Below are 7 sheets that contain tin. For each, the table gives effective electron mass and effective hole mass, calculated with LDA in PySCF. Before these calculations, the crystal structures had been relaxed with another method, PBE+D3(BJ).

```
crystal           form  electron mass (mₑ)  hole mass (mₑ)
Sn3Se4S2  single layer                 0.3            0.66
GeSn3Se8  single layer                 0.3            0.32
SnS2          2 layers                 0.4            0.44
SnSeS         2 layers                 0.3            0.40
Pt3SnS8       2 layers                 0.4            0.79
PtSnS4        2 layers                 0.7            0.81
Sn2SeS3       2 layers                 0.3            0.46
```

The largest effective hole mass belongs to PtSnS4 (0.81 mₑ). The smallest effective hole mass belongs to GeSn3Se8 (0.32 mₑ). There is a tendency here. Crystals with a larger effective hole mass mostly show a larger effective electron mass too.

Take Sn3Se4S2 and SnS2. Sn3Se4S2 has the larger effective hole mass, 0.66 mₑ against 0.44 mₑ. But its effective electron mass is smaller, 0.3 mₑ against 0.4 mₑ. Split the table in two. The 4 crystals that contain selenium average 0.46 mₑ in effective hole mass, the others 0.68 mₑ.